The table lists minimum direct gap, ionisation energy and surface energy for 8 films that contain arsenic. All values were calculated with PBE in PySCF 2.15.1.

```
crystal          crystal structure    film  minimum direct gap (eV)  ionisation energy (eV)  surface energy (J/m²)
AlGaAsN(11-20)                P3m1   5.4 Å                    0.816                     5.0                    0.4
AlGaSbAs(11-20)               P3m1   6.3 Å                    0.884                     5.0                    0.5
In3AsP2(100)                 I-4m2   8.5 Å                    1.028                     5.1                    0.5
InAs(11-20)               wurtzite   6.6 Å                    1.174                     5.1                    0.4
Al2SbAs(11-20)                 R3m   8.5 Å                    1.317                     5.1                    0.6
Al3AsP2(010)                  Imm2  17.8 Å                    1.597                     5.5                    0.9
AlAs(110)              zinc blende   8.1 Å                    1.749                     5.3                    0.7
Al2AsP(11-20)                 P3m1   7.9 Å                    1.849                     5.6                    0.7
```

Minimum direct gap and ionisation energy tend to rise together. Where the minimum direct gap is larger, the ionisation energy is mostly higher. AlAs(110) goes against this: its minimum direct gap is larger than that of Al3AsP2(010) (1.749 eV against 1.597 eV), yet its ionisation energy is lower (5.3 eV against 5.5 eV). For minimum direct gap, the top value is 1.849 eV, for Al2AsP(11-20). The bottom value is 0.816 eV, for AlGaAsN(11-20).